### Point defects in crystals that contain aluminium: maximum shift of a host atom and outward shift of the neighbours

Below are maximum shift of a host atom and outward shift of the neighbours of 15 point defects in crystals that contain aluminium, all computed with MEAM in LAMMPS 22 Jul 2025.

```
crystal   crystal structure                                                                  defect  max. shift of a host atom (Å)  mean outward shift of neighbours (Å)
Al9Co7                Pm-3m             Co-on-Al antisite (next to 8 Al and 6 Co), cell of 32 atoms                            0.1                                 −0.03
Al3Co2Ni              P-3m1             Co-on-Al antisite (next to 6 Co and 2 Ni), cell of 36 atoms                            0.2                                  0.18
AlFe3            Cu3Au type                                            Fe vacancy, cell of 31 atoms                            0.1                                 −0.04
AlCo              CsCl type                                     Co-on-Al antisite, cell of 32 atoms                            0.1                                  0.12
MgAl2                I4/mmm                                     Al-on-Mg antisite, cell of 27 atoms                            0.0                                 −0.03
TiAl2                  Cmmm                              Al vacancy (site 3 of 3), cell of 35 atoms                            0.1                                 −0.02
Al3Ni2                P-3m1                                            Ni vacancy, cell of 29 atoms                            0.0                                 −0.01
AlN                wurtzite  Al vacancy, −1.5% biaxial strain in the (0001) plane, cell of 35 atoms                            0.3                                  0.29
AlPt                  P2_13                                     Al-on-Pt antisite, cell of 32 atoms                            0.1                                  0.04
Al                      hcp                                            Al vacancy, cell of 47 atoms                            0.0                                 −0.02
Al3Ni                  Cmmm                    Al vacancy (next to 8 Al and 4 Ni), cell of 31 atoms                            1.3                                 −0.15
AlFe              CsCl type                                     Al-on-Fe antisite, cell of 32 atoms                            0.1                                  0.06
Al5Ni                  P2/m             Ni-on-Al antisite (next to 8 Al and 4 Ni), cell of 36 atoms                            0.2                                 −0.03
Al2Pt          antifluorite                                            Pt vacancy, cell of 23 atoms                            0.0                                 −0.01
Al3Pt2                P-3m1                                     Al-on-Pt antisite, cell of 30 atoms                            0.1                                  0.02
```

Outward shift of the neighbours ranges from −0.15 Å for the Al vacancy in Al3Ni to 0.29 Å for the Al vacancy in AlN. Here outward shift of the neighbours says little about maximum shift of a host atom.